A survey of crystals of two elements by calculated refractive index at 193 nm, reflectance at 589 nm and median optical transition energy

The table below collects the calculated refractive index at 193 nm, reflectance at 589 nm and median optical transition energy of 6 crystals of two elements, obtained with r2SCAN+rVV10 (shifted to the HSE06 gap) in VASP 6.6.1. As for the mean atomic mass, it follows from the formula and involves no calculation.

```
crystal   structure  refractive index at 193 nm  reflectance at 589 nm (%)  mean atomic mass (u)  median optical transition energy (eV)
GeH4     P2_12_12_1                       2.028                        6.1                  15.3                                    9.6
Ge2O3           R-3                       1.954                       11.6                  38.7                                    9.1
Sn2O3           R-3                       1.775                       13.5                  57.1                                    7.1
WSe2       P6_3/mmc                       2.455                       38.0                 113.9                                    4.9
PbS            Cmcm                       1.209                       39.1                 119.6                                    3.9
SnSe           Pnma                       1.218                       46.0                  98.8                                    3.4
```

Across the table, the median optical transition energy is highest for GeH4 (9.6 eV) and lowest for SnSe (3.4 eV). The order by reflectance at 589 nm is the exact reverse of the order by median optical transition energy for every crystal in the table.